The table below lists the bulk modulus, elastic constant C33 and elastic constant C13 of 14 crystals of space group I4/mcm, all calculated with PBEsol in the unnamed code.

| crystal | bulk modulus (GPa) | C33 (GPa) | C13 (GPa) |
|---|---|---|---|
| Ta2Pt | 253.3 | 516.1 | 138 |
| Ta2Ni | 233.9 | 401.2 | 149 |
| CoGe2 | 154.7 | 283.5 | 84 |
| Hf2Co | 143.0 | 218.6 | 84 |
| Th2InH4 | 104.1 | 215.6 | 55 |
| Th2AlH4 | 104.8 | 212.1 | 58 |
| Th2GaH4 | 108.2 | 206.9 | 65 |
| FeBi2 | 78.0 | 128.5 | 61 |
| Ba3SnO5 | 67.6 | 121.0 | 55 |
| Th2Pd | 93.1 | 118.6 | 65 |
| Th2Cu | 82.4 | 116.0 | 58 |
| In2Co | 53.0 | 75.9 | 11 |
| GaTlTe2 | 28.7 | 69.9 | 18 |
| Na2Zn | 17.7 | 58.9 | 9 |

On the whole, elastic constant C33 and bulk modulus rise together here: a higher elastic constant C33 usually comes with a higher bulk modulus. The trend does not hold for Th2InH4 and Th2GaH4. Th2InH4 has a higher elastic constant C33 than Th2GaH4 (215.6 GPa and 206.9 GPa). Its bulk modulus of 104.1 GPa is still lower than the 108.2 GPa of Th2GaH4.